Films with (001) faces: ionisation energy and band gap

Here are ionisation energy and band gap for 12 films with (001) faces. None of these are measured. They were calculated with PBE in CP2K. Geometry: relaxed with PBEsol before the calculations shown here.

| crystal | crystal structure | film | ionisation energy (eV) | band gap (eV) |
|---|---|---|---|---|
| RbLiF2(001) | C2/c | 11.6 Å | 6.003 | 5.210 |
| HfO2(001) | P2_1/c | 7.8 Å | 7.239 | 4.118 |
| ZrSiO4(001) | I4_1/a | 13.1 Å | 7.546 | 4.084 |
| ZrGeO4(001) | I4_1/a | 7.9 Å | 7.491 | 3.896 |
| GaCl2(001) | Pnna | 14.2 Å | 6.962 | 3.660 |
| MgZr2O5(001) | Cmcm | 5.2 Å | 5.470 | 3.567 |
| Hf3SnO8(001) | Immm | 6.8 Å | 7.685 | 3.166 |
| ScInO3(001) | C2/m | 13.1 Å | 6.485 | 2.813 |
| PbI2(001) | rutile | 11.8 Å | 5.867 | 1.862 |
| TiSiO4(001) | P2/c | 4.5 Å | 5.864 | 1.440 |
| Ir2SbAsS2(001) | P2_1 | 17.7 Å | 4.951 | 0.461 |
| CaMgSi(001) | Pnma | 8.2 Å | 2.696 | 0.223 |

The ionisation energy ranges from 2.696 eV for CaMgSi(001) to 7.685 eV for Hf3SnO8(001). Band gap and ionisation energy tend to go together. Where the band gap is larger, the ionisation energy is usually higher too. The tendency does not hold for RbLiF2(001) and Hf3SnO8(001). The band gap is 5.210 eV for RbLiF2(001) and 3.166 eV for Hf3SnO8(001). The ionisation energy is 6.003 eV for RbLiF2(001) and 7.685 eV for Hf3SnO8(001), so lower for RbLiF2(001).